# Films with (100) faces that contain selenium compared by ionisation energy and band gap

For 9 films with (100) faces that contain selenium, the ionisation energy and band gap were calculated in VASP 6.6.1 at the PBEsol level and are listed below.

| crystal | crystal structure | film | ionisation energy (eV) | band gap (eV) |
|---|---|---|---|---|
| NaInTeSe(100) | C2/m | 8.0 Å | 5.79 | 1.81 |
| LiBiTeSe(100) | Pmn2_1 | 4.5 Å | 4.88 | 1.22 |
| Hg5SeS4(100) | I-4m2 | 4.2 Å | 5.44 | 1.15 |
| Zn2HgTe2Se(100) | Imm2 | 8.6 Å | 5.20 | 1.13 |
| Bi2Se3(100) | Pnma | 17.5 Å | 5.29 | 0.95 |
| Sn4PbTe4Se(100) | I4/mmm | 4.4 Å | 4.60 | 0.90 |
| ZnHg2Te2Se(100) | Imm2 | 8.8 Å | 5.04 | 0.68 |
| SnPb3Te2Se2(100) | C2/m | 14.4 Å | 3.98 | 0.31 |
| NaCuSe(100) | P4/nmm | 8.1 Å | 3.41 | 0.24 |

Of all entries, NaInTeSe(100) has the highest ionisation energy at 5.79 eV, while NaCuSe(100) has the lowest at 3.41 eV. Where band gap is larger, ionisation energy is usually higher too. Compare LiBiTeSe(100) with Bi2Se3(100). The band gap of LiBiTeSe(100) is larger (1.22 eV against 0.95 eV), yet its ionisation energy (4.88 eV) is lower than that of Bi2Se3(100) (5.29 eV).